Overview of minimum direct gap and electron affinity in films that contain tellurium

The table lists the minimum direct gap and electron affinity of 13 films that contain tellurium, calculated with LDA in CP2K 2026.2. A prior relaxation with PBEsol provided the crystal structures for these calculations.

| crystal | crystal structure | film | minimum direct gap (eV) | electron affinity (eV) |
|---|---|---|---|---|
| SnTe(001) | rock salt | 9.4 Å | 0.230 | 4.2 |
| InTlTe2(101) | I4/mcm | 10.8 Å | 0.835 | 4.4 |
| GeSn2Te2Se(11-20) | P3m1 | 4.3 Å | 0.893 | 4.1 |
| NaBiTe2(11-20) | R3m | 10.5 Å | 0.963 | 4.3 |
| Sb4Te3Se3(010) | C2/m | 4.1 Å | 1.003 | 3.8 |
| Pb5Te2Se2S(010) | R3m | 8.8 Å | 1.003 | 4.1 |
| CsInTe3(010) | P2_1/c | 19.9 Å | 1.022 | 3.4 |
| NaSbTe2(11-20) | R-3m | 8.7 Å | 1.029 | 4.0 |
| Pb5Te2S3(11-20) | R-3m | 8.6 Å | 1.072 | 3.9 |
| Zn2HgTe3(11-20) | P3m1 | 6.6 Å | 1.474 | 3.8 |
| ZnHg4Te4Se(11-20) | R3m | 4.5 Å | 1.546 | 3.7 |
| CdTe(11-20) | wurtzite | 6.9 Å | 1.899 | 3.7 |
| Zn2TeS(11-20) | P3m1 | 6.1 Å | 2.187 | 3.6 |

In this table, the electron affinity tends to fall as the minimum direct gap rises. Against this tendency, Zn2HgTe3(11-20) combines a larger minimum direct gap than CsInTe3(010) (1.474 eV against 1.022 eV) with an electron affinity that is larger (3.8 eV against 3.4 eV). The mean minimum direct gap is 1.736 eV among the 3 crystals that contain zinc and 0.995 eV among the others. Of all entries, Zn2TeS(11-20) has the largest minimum direct gap, 2.187 eV, and SnTe(001) the smallest, 0.230 eV.